We computed minimum optical phonon frequency, Poisson's ratio and volume per atom with EAM in LAMMPS for 9 crystals that contain aluminium, and the table gives the results.

\begin{tabular}{lrrr}
\hline
crystal & min. optical phonon at Γ (cm⁻¹) & Poisson's ratio & volume per atom (Å³) \\
\hline
AlCu2Ag2 (Immm) & 55.15 & 0.3793 & 15.2 \\
Al2CuAg (R3m) & 71.30 & 0.3549 & 15.7 \\
Al5Co (P4/mmm) & 85.49 & 0.3192 & 15.7 \\
Al5Ni (P2/m) & 86.77 & 0.3319 & 14.7 \\
AlAgPt2W12 (P2/m) & 87.80 & 0.3075 & 16.7 \\
AlPt4 (I4/m) & 91.75 & 0.3886 & 15.0 \\
AlPtMo6 (Pm-3) & 106.12 & 0.3055 & 16.2 \\
Ti2Al3Cu (Cm) & 116.31 & 0.3113 & 16.3 \\
Al3Cu (Cu3Au type) & 161.01 & 0.3295 & 15.6 \\
\hline
\end{tabular}

- The Poisson's ratio and the volume per atom tend to move in opposite directions: where the Poisson's ratio is higher, the volume per atom is mostly smaller.
- The tendency does not hold for AlCu2Ag2 and Al5Ni. The Poisson's ratio is 0.3793 for AlCu2Ag2 and 0.3319 for Al5Ni, while the volume per atom is 15.2 Å³ and 14.7 Å³ respectively, so the volume per atom of AlCu2Ag2 is larger.
- Of all entries, AlPt4 has the highest Poisson's ratio, at 0.3886, and AlPtMo6 the lowest, at 0.3055.